A table of Fermi velocities for crystals of space group R-3m

The following table gives calculated values for the Fermi velocities of 10 crystals of space group R-3m. The calculations were carried out in GPAW with rSCAN. It should be mentioned that the crystal structures were taken from an earlier relaxation with PBEsol. Only the mean atomic mass is not a calculated quantity here, as it follows from the formula.

| crystal | mean atomic mass (u) | mean Fermi velocity (×10⁵ m/s) |
|---|---|---|
| CoGe | 65.8 | 3.8 |
| CePt | 167.6 | 3.9 |
| TiPtN2 | 67.7 | 4.1 |
| Cu2PF | 44.3 | 6.0 |
| TiNbC2 | 41.2 | 6.6 |
| TiTaC2 | 63.2 | 7.2 |
| ZnSnTe2 | 109.8 | 7.6 |
| CdSnAs2 | 95.2 | 7.8 |
| WMo3 | 117.9 | 8.0 |
| AlGa | 48.4 | 14.8 |

If we compare Fermi velocity and mean atomic mass, no consistent pattern emerges in this set. Among these crystals, the Fermi velocity is highest for AlGa and lowest for CoGe, with values of 14.8 ×10⁵ m/s and 3.8 ×10⁵ m/s respectively.